What this table holds is the formation energy and mean nearest-neighbour distance of 10 crystals of space group P4/mmm. None of it is measured: every value comes from PET-OMat-S calculations run in UPET 0.3.1.

| crystal | formation energy (eV/atom) | mean nearest-neighbour distance (Å) |
|---|---|---|
| Hg2TeS | 0.0762 | 2.9224 |
| MnGa2Ir | -0.2309 | 2.6440 |
| Ta2NbRu3 | -0.2788 | 2.7071 |
| Cd2TeSe | -0.3514 | 2.9695 |
| HfTiGe2 | -0.5064 | 2.6631 |
| Mg3CdTe3Se | -0.7306 | 2.9615 |
| Al3RhRu2 | -0.7992 | 2.5893 |
| Al4CoNiRh2 | -0.8212 | 2.5419 |
| Al2NiRh | -0.8484 | 2.5355 |
| LaLuN2 | -1.4906 | 2.5229 |

The formation energy and the mean nearest-neighbour distance go the same way on the whole, in that the higher the one, the larger the other, as a rule rather than without fail. An exception is MnGa2Ir: its formation energy is higher than that of Mg3CdTe3Se (-0.2309 eV/atom against -0.7306 eV/atom), yet its mean nearest-neighbour distance is smaller (2.6440 Å against 2.9615 Å). Averaged over the 3 crystals that contain tellurium, the formation energy is -0.3353 eV/atom. For the remaining ones it is -0.7108 eV/atom. Hg2TeS comes out with the highest formation energy in the table, 0.0762 eV/atom, while LaLuN2 has the lowest, -1.4906 eV/atom.